# Calculation results for crystals of space group P4/nmm that contain sulfur, basal-plane lattice thermal conductivity at 300 K and lattice parameter c

Below are 6 crystals of space group P4/nmm that contain sulfur. For each, the basal-plane lattice thermal conductivity at 300 K and lattice parameter c were calculated. The calculations used PBEsol in VASP.

```
crystal,basal-plane lattice thermal conductivity at 300 K (W/(m K)),c (Å)
LaSF,4.9,6.898
KLiS,3.7,6.912
CsLiS,2.3,7.710
RbNaS,1.6,7.549
CsNaS,1.5,7.812
CsKS,0.7,8.190
```

The lattice parameter c tends to fall as the basal-plane lattice thermal conductivity at 300 K rises. It is mostly smaller where the basal-plane lattice thermal conductivity at 300 K is higher. Check CsLiS and RbNaS for yourself. CsLiS has the higher basal-plane lattice thermal conductivity at 300 K (2.3 W/(m K), against 1.6 W/(m K) for RbNaS), yet its lattice parameter c (7.710 Å) is larger than that of RbNaS (7.549 Å). Consider CsLiS 2.3 W/(m K), CsNaS 1.5 W/(m K), CsKS 0.7 W/(m K). Only one element changes, moving down a group. Each step lowers the basal-plane lattice thermal conductivity at 300 K. In basal-plane lattice thermal conductivity at 300 K, LaSF leads the table with 4.9 W/(m K). CsKS comes last with 0.7 W/(m K). Averaged over the 3 crystals that contain caesium, the basal-plane lattice thermal conductivity at 300 K is 1.5 W/(m K). Averaged over the others, it is 3.4 W/(m K).